**Comparison of crystals of space group Cmmm by calculated Drude plasma energy, volume per atom and density**

The table collects the calculated Drude plasma energy, volume per atom and density of 6 crystals of space group Cmmm, obtained with PBEsol as implemented in VASP 6.6.1.

| crystal | Drude plasma energy (eV) | volume per atom (Å³) | density (g/cm³) |
|---|---|---|---|
| AgW3 | 6.11 | 15.9 | 17.2 |
| Co2NiPt | 6.29 | 11.8 | 13.1 |
| TiTaMo4 | 6.74 | 15.7 | 10.8 |
| TaWMo4 | 7.08 | 15.8 | 13.2 |
| Ta5V | 7.46 | 17.0 | 15.6 |
| MgIn2 | 9.62 | 23.9 | 5.9 |

In most cases, the volume per atom is larger where the Drude plasma energy is higher. An exception to this tendency is provided by TiTaMo4 and AgW3: TiTaMo4 has the higher Drude plasma energy of the two (6.74 eV against 6.11 eV), yet its volume per atom (15.7 Å³) is smaller than that of AgW3 (15.9 Å³).